Density, density of states near the Fermi level and mean nearest-neighbour distance, calculated with MS2 in VASP, for 10 crystals that contain titanium. Values are below. The mean atomic mass column comes from the formula, not from the calculations.

```
crystal	structure	mean atomic mass (u)	density (g/cm³)	DOS within 0.2 eV of the Fermi level (states/eV per atom)	mean nearest-neighbour distance (Å)
TiB2	P6/mmm	23.16	4.535	0.13	1.9510
Ti2MoCN2	P3m1	38.62	6.524	0.43	2.1064
ZrTiN2	P4/mmm	41.78	6.383	0.40	2.2129
TiNbSiC	R3m	45.22	5.567	0.57	2.2794
Ti2TaPtSi4	Pmmm	73.01	8.297	0.73	2.5326
ZrTiSi4	F222	41.91	4.559	0.34	2.5928
TiRu2Mo	P4/mmm	86.49	9.993	0.69	2.6244
TiNbRu2	P4/mmm	85.73	9.520	0.67	2.6610
TiRh2W	P4/mmm	109.38	12.600	0.81	2.7105
TiIn	P4/mmm	81.34	7.256	0.72	2.9600
```

Largest value of density of states near the Fermi level is for TiRh2W (0.81 states/eV per atom). Smallest is for TiB2 (0.13 states/eV per atom). Most crystals here follow one pattern. The higher the density of states near the Fermi level, the higher the density. A few break it. Ti2TaPtSi4 and TiRu2Mo go against this. Density of states near the Fermi level: 0.73 states/eV per atom for Ti2TaPtSi4, 0.69 states/eV per atom for TiRu2Mo. Density: 8.297 g/cm³ for Ti2TaPtSi4, 9.993 g/cm³ for TiRu2Mo. So Ti2TaPtSi4 has the higher density of states near the Fermi level but the lower density.